# Calculated volumes per atom for crystals of three elements

For 6 crystals of three elements I calculated the volumes per atom with r2SCAN, using VASP. The results are in the table. The mean atomic mass needs no calculation beyond the formula itself.

| crystal | structure | mean atomic mass (u) | volume per atom (Å³) |
|---|---|---|---|
| LaAuSb2 | P4/nmm | 144.85 | 26.5 |
| ZnGa2O4 | spinel | 38.40 | 10.4 |
| TiNCl | Pmmn | 32.44 | 17.3 |
| Co3SbS4 | I-42m | 53.35 | 17.4 |
| Ga4P3N | Cm | 48.23 | 17.8 |
| GaInP2 | R3m | 61.62 | 22.9 |

I get the largest volume per atom for LaAuSb2, at 26.5 Å³, and the smallest volume per atom for ZnGa2O4, at 10.4 Å³. On the whole, the mean atomic mass is higher where the volume per atom is larger. TiNCl and ZnGa2O4 go against this. TiNCl has the larger volume per atom of the two, 17.3 Å³ compared with 10.4 Å³, but its mean atomic mass, 32.44 u, is lower than the 38.40 u of ZnGa2O4.